Electron affinity, band gap and ionisation energy of films that contain arsenic

The table below lists 11 films that contain arsenic with their electron affinity, band gap and ionisation energy, all calculated with LDA in VASP.

| crystal | crystal structure | film | electron affinity (eV) | band gap (eV) | ionisation energy (eV) |
|---|---|---|---|---|---|
| GaAl3As4(010) | Cm | 4.0 Å | 3.98 | 1.9 | 5.871 |
| Al2Ga2InAs5(11-20) | R3m | 4.0 Å | 3.94 | 1.6 | 5.543 |
| Ga2SbAs(11-20) | – | 8 Å, As at the surface | 4.11 | 1.1 | 5.242 |
| AlGaSbAs(11-20) | P3m1 | 8.3 Å | 4.24 | 1.0 | 5.236 |
| GaAs(10-10) | – | 10 Å, As at the surface | 4.14 | 1.0 | 5.092 |
| InAgAsI(11-20) | R3m | 6.5 Å | 4.57 | 0.9 | 5.498 |
| CaBe2As2(11-20) | P-3m1 | 9.5 Å | 3.27 | 0.9 | 4.181 |
| Ga3SbAsP(11-20) | P3m1 | 8.0 Å | 4.30 | 0.7 | 5.047 |
| GaBSbAs(11-20) | R3m | 7.6 Å | 4.57 | 0.5 | 5.073 |
| InAs(110) | zinc blende | 6.4 Å | 4.82 | 0.3 | 5.089 |
| CeRhAs(010) | Pnma | 6.5 Å | 3.66 | 0.1 | 3.806 |

Crystals with a higher ionisation energy mostly have a larger band gap as well, although this is a tendency rather than a strict rule. Compare InAs(110) with CaBe2As2(11-20). Although the ionisation energy of InAs(110) (5.089 eV) is higher than that of CaBe2As2(11-20) (4.181 eV), the band gap of InAs(110) (0.3 eV) is smaller than that of CaBe2As2(11-20) (0.9 eV).

For the 3 crystals that contain aluminium, the mean ionisation energy comes to 5.550 eV. The remaining crystals average 4.878 eV. The highest ionisation energy in the table belongs to GaAl3As4(010) (5.871 eV). The lowest ionisation energy belongs to CeRhAs(010) (3.806 eV).